Table of surface energy, ionisation energy and minimum direct gap for films that contain aluminium

The table lists the surface energy, ionisation energy and minimum direct gap of 9 films that contain aluminium. All values were calculated with PBEsol in VASP.

```
crystal          crystal structure   film  surface energy (J/m²)  ionisation energy (eV)  minimum direct gap (eV)
AlCuO2(100)                 Pna2_1  5.2 Å                  0.736                   4.676                      0.9
Al3AsN2(11-20)                P3m1  6.5 Å                  0.687                   4.559                      0.5
Y2AlInN4(11-20)               P3m1  7.2 Å                  1.064                   3.826                      1.2
Al4AsP3(11-20)                 R3m  9.8 Å                  0.930                   5.584                      1.1
AlGaSbP(11-20)                P3m1  6.1 Å                  0.550                   5.058                      0.7
InAlN2(100)                 Pmn2_1  8.2 Å                  1.622                   5.442                      1.1
AlN(110)               zinc blende  9.3 Å                  2.440                   5.734                      2.9
AlBAsN(11-20)                  R3m  6.5 Å                  1.221                   4.971                      1.3
AlInP2(100)                 Pmn2_1  8.0 Å                  0.710                   5.673                      2.0
```

The surface energy and the minimum direct gap tend to rise together. This holds for most, though not necessarily all, entries. An exception appears with InAlN2(100) and AlInP2(100). With 1.622 J/m², InAlN2(100) has the higher surface energy, while AlInP2(100) has 0.710 J/m². The minimum direct gap of InAlN2(100), 1.1 eV, is smaller than the 2.0 eV of AlInP2(100). The mean surface energy is 1.407 J/m² for the 5 crystals that contain nitrogen. For the rest it is 0.732 J/m². The surface energy ranges from 0.550 J/m² for AlGaSbP(11-20) to 2.440 J/m² for AlN(110).